The table below lists the Young's modulus and elastic constant C12 of 17 crystals that contain oxygen. All values were calculated with PBEsol+U in the unnamed code.

| crystal | structure | Young's modulus (GPa) | C12 (GPa) |
|---|---|---|---|
| SnSiO4 | F-43m | 62 | 103 |
| TiSiO4 | F-43m | 72 | 105 |
| SrCeO3 | P3m1 | 100 | 132 |
| Mg3Zn2CdO6 | P31m | 104 | 106 |
| ScAgO2 | R-3m | 110 | 69 |
| ScAuO2 | R-3m | 120 | 77 |
| CuScO2 | R-3m | 121 | 71 |
| HfTiPb2O6 | P4mm | 125 | 88 |
| KLaZr2O6 | P4/mmm | 221 | 70 |
| KLaSn2O6 | P4/mmm | 222 | 78 |
| BaCaZr2O6 | Fm-3m | 236 | 79 |
| Ba2ZrSnO6 | P4/mmm | 241 | 83 |
| Ba2ZrHfO6 | P4/mmm | 254 | 83 |
| BaCaHf2O6 | Fm-3m | 254 | 78 |
| Ba2ZrTiO6 | P4/mmm | 261 | 92 |
| Sr2HfGeO6 | Fm-3m | 269 | 105 |
| Sr2TiGeO6 | Fm-3m | 296 | 115 |

The elastic constant C12 ranges from 69 GPa for ScAgO2 to 132 GPa for SrCeO3. No clear trend connects the elastic constant C12 with the Young's modulus here. A mean elastic constant C12 of 117 GPa is found for the 3 crystals that contain strontium. The rest of the table gives a mean of 84 GPa. CuScO2 and KLaZr2O6 have nearly the same elastic constant C12, at 71 GPa and 70 GPa. Their Young's moduli, however, differ clearly: 121 GPa and 221 GPa.